## Films with (11-20) faces: electron affinity, minimum direct gap and ionisation energy

This brief covers 10 films with (11-20) faces. For each, it gives electron affinity, minimum direct gap and ionisation energy. The values come from LDA calculations run in CP2K. All crystal structures come from an earlier relaxation with PBE.

```
crystal             crystal structure             film  electron affinity (eV)  minimum direct gap (eV)  ionisation energy (eV)
AlBSbAs(11-20)                    R3m            3.9 Å                   4.183                      1.2                    5.31
Al2Ga2InSb5(11-20)                R3m            8.9 Å                   4.128                      1.0                    4.86
K4ZnP2(11-20)                    R-3m           11.3 Å                   2.445                      0.5                    2.92
In2CS(11-20)                      R3m            7.7 Å                   4.680                      0.6                    5.16
CdSnTe3(11-20)                    R3m            4.4 Å                   4.226                      1.1                    5.25
YAlO3(11-20)                     R-3c            5.3 Å                   2.773                      3.8                    6.60
AlGaIn2N4(11-20)                 P3m1            5.1 Å                   4.992                      0.5                    5.52
Ge(11-20)                         R-3  7.5 Å, H-capped                   3.391                      1.1                    4.35
ZnCdSe2(11-20)                    R3m           12.6 Å                   4.608                      1.2                    5.77
CaAl2SiPb(11-20)                 P3m1            8.7 Å                   3.679                      0.4                    3.91
```

The trend is positive. A larger minimum direct gap usually comes with a higher ionisation energy. The trend fails for Ge(11-20) and AlGaIn2N4(11-20). By minimum direct gap, Ge(11-20) is ahead: 1.1 eV against 0.5 eV. By ionisation energy, the result is lower for Ge(11-20): 4.35 eV against 5.52 eV. For minimum direct gap, YAlO3(11-20) leads with 3.8 eV. CaAl2SiPb(11-20) comes last with 0.4 eV.